### Formation energy and volume per atom for a set of crystals of space group Ima2

The table lists the formation energy and volume per atom of 17 crystals of space group Ima2, calculated with PBE+U in VASP 6.6.1. The mean atomic mass is not a calculated result but follows from the formula.

| crystal | formation energy (eV/atom) | mean atomic mass (u) | volume per atom (Å³) |
|---|---|---|---|
| Sr2CrAlO5 | −3.067 | 37.13 | 13.35 |
| Na2MnInF7 | −2.947 | 31.70 | 15.04 |
| Na2CaNiF7 | −2.933 | 25.25 | 14.90 |
| MgCrTl2F7 | −2.918 | 56.19 | 15.90 |
| Sr2VGaO5 | −2.819 | 41.77 | 14.01 |
| Mg2MnAlO5 | −2.770 | 23.39 | 10.55 |
| Ba2VGaO5 | −2.744 | 52.81 | 15.18 |
| Na2MnTlF7 | −2.693 | 39.84 | 15.41 |
| Sr2MnCrO5 | −2.577 | 40.24 | 14.26 |
| NbVMn2O7 | −2.408 | 33.25 | 12.07 |
| Ca2CrNiO5 | −2.381 | 30.09 | 12.78 |
| TaNbCo2O7 | −2.367 | 45.79 | 13.68 |
| Ba2CrCoO5 | −2.363 | 51.73 | 16.16 |
| Mg2MnGaO5 | −2.354 | 28.14 | 10.76 |
| Mg2MnCoO5 | −2.202 | 26.94 | 10.61 |
| V2ZnCdO7 | −2.033 | 35.61 | 11.57 |
| CoCu4O3 | −0.610 | 45.14 | 13.58 |

Mean atomic mass and volume per atom tend to rise together, with a higher mean atomic mass mostly paired with a larger volume per atom. Against this tendency, V2ZnCdO7 has a higher mean atomic mass than Na2CaNiF7 (35.61 u against 25.25 u) and yet a smaller volume per atom (11.57 Å³ against 14.90 Å³). The mean volume per atom is 15.31 Å³ among the 4 crystals that contain fluorine and 12.97 Å³ among the rest.